## Formation energy, Fermi velocity, density of states near the Fermi level and mean nearest-neighbour distance of crystals of two elements

The following table brings together 14 crystals of two elements, with formation energy, Fermi velocity, density of states near the Fermi level and mean nearest-neighbour distance for each, as calculated with LAK in the program VASP.

```
crystal,structure,formation energy (eV/atom),mean Fermi velocity (×10⁵ m/s),DOS within 0.2 eV of the Fermi level (states/eV per atom),mean nearest-neighbour distance (Å)
TaC,zinc blende,-0.2512,7.96,0.30,2.100
AlPt,CsCl type,-0.9456,10.75,0.31,2.669
TaC,NiAs type,-0.3301,5.42,0.34,2.290
GeSn,NiAs type,0.4315,10.79,0.44,2.966
VMo3,Immm,-0.0995,6.67,0.47,2.728
TiH2,fluorite,-0.4889,1.96,0.56,1.925
VAl,Cmmm,-0.3227,3.96,0.61,2.668
NbMo,CsCl type,-0.1210,7.71,0.63,2.830
TiMo3,Immm,-0.1179,4.66,0.63,2.733
PdSb,P6_3/mmc,-0.1443,6.48,0.68,2.735
PdSb,zinc blende,-0.0879,7.71,0.77,2.650
AgPt3,Cu3Au type,-0.0076,4.09,0.94,2.865
Ta3Nb,Fm-3m,0.0047,5.42,1.35,2.911
TiMo,CsCl type,0.0445,4.00,1.88,2.778
```

The mean nearest-neighbour distance spans a range from 1.925 Å for TiH2 up to 2.966 Å for GeSn. Broadly speaking, a larger mean nearest-neighbour distance goes hand in hand with a higher formation energy in this table. Not every crystal follows suit. Although AlPt exceeds TaC (zinc blende) in mean nearest-neighbour distance, with 2.669 Å against 2.100 Å, its formation energy of -0.9456 eV/atom is lower than that of TaC (zinc blende), which is -0.2512 eV/atom.